**Point defects in crystals that contain silver: change in volume per atom, density of states near the Fermi level and distance to the site's neighbours**

PBEsol calculations in GPAW 26.7.0 supply the change in volume per atom, density of states near the Fermi level and distance to the site's neighbours for the 12 point defects in crystals that contain silver of this table.

| crystal | crystal structure | defect | change in volume (%) | DOS within 0.4 eV of the Fermi level (states/eV per atom) | mean distance to neighbours (Å) |
|---|---|---|---|---|---|
| Cu4AgRh3 | P3m1 | 25% Mn | -1.4 | 0.85 | 2.575 |
| Ag2Pt3 | C2/m | 25% Cd | 1.1 | 0.75 | 2.824 |
| Lu2TlAg | Heusler | 25% Au | -0.2 | 0.70 | 3.086 |
| In4Ag3Sb | Pm | 16.7% Pb | 5.1 | 0.38 | 3.131 |
| In2Ag | I4/mcm | 12.5% Cd | 1.2 | 0.38 | 2.960 |
| LiAg3 | I4/mmm | 16.7% Ni | -6.0 | 0.37 | 2.760 |
| Li3Ag5 | P3m1 | 20% Zn | -1.8 | 0.32 | 2.805 |
| MgAg | R-3m | 25% Zn | -4.5 | 0.32 | 2.902 |
| Ag | hcp | Ge-doped, cell of 36 atoms | -0.3 | 0.28 | 2.864 |
| LiGaAg2 | Heusler | Sn-doped, cell of 32 atoms | 1.9 | 0.27 | 2.821 |
| CuAg5Sn2 | P2_1/m | 25% Bi | 2.4 | 0.26 | 3.008 |
| Ag12Sn3Sb | Pmm2 | 8.33% Mg | 1.0 | 0.26 | 2.972 |

The distance to the site's neighbours does not follow the density of states near the Fermi level in any clear way here.